# Table of work function and density of states near the Fermi level for films that contain zirconium

For 16 films that contain zirconium, the table gives the work function and density of states near the Fermi level as calculated with WC in SIESTA. The crystal structures had been relaxed beforehand with PBEsol.

| crystal | crystal structure | film | work function (eV) | DOS within 0.2 eV of the Fermi level (states/eV per atom) |
|---|---|---|---|---|
| ZrCo6Si6(10-11) | P6/mmm | 11.0 Å | 4.860 | 0.645 |
| ZrCuSiAs(100) | P4/nmm | 3.6 Å | 4.678 | 0.664 |
| Zr3Ti2B10(11-20) | – | 8 Å, Ti at the surface | 4.448 | 0.451 |
| ZrCo2Si2(100) | I4/mmm | 3.7 Å | 4.421 | 0.909 |
| ZrNi4As2(001) | P4_2/mnm | 9.3 Å | 4.375 | 0.824 |
| ZrCuSi2(100) | P4/nmm | 7.4 Å | 4.201 | 0.547 |
| ZrPtSi2(100) | Pmn2_1 | 6.1 Å | 4.181 | 0.500 |
| ZrHf2C3(10-10) | P-3m1 | 11.3 Å | 3.544 | 0.458 |
| ZrTiSi4(110) | F222 | 4.3 Å | 3.354 | 0.414 |
| Zr2HfN3(10-10) | P-3m1 | 5.5 Å | 3.353 | 0.481 |
| Zr4CN(100) | Cmmm | 7.6 Å | 2.954 | 0.753 |
| Zr3Hf2(11-20) | – | 8 Å, Hf at the surface | 2.738 | 1.192 |
| Zr2Ti2CN3(11-20) | R3m | 7.8 Å | 2.725 | 0.392 |
| CsZrBr3(10-10) | P6_3/mmc | 6.9 Å | 2.376 | 0.517 |
| Sc2Zr3(11-20) | – | 8 Å, Sc at the surface | 2.193 | 1.277 |
| ZrN(001) | rock salt | 15.9 Å | 2.167 | 0.316 |

The values of work function and density of states near the Fermi level in the table appear unrelated.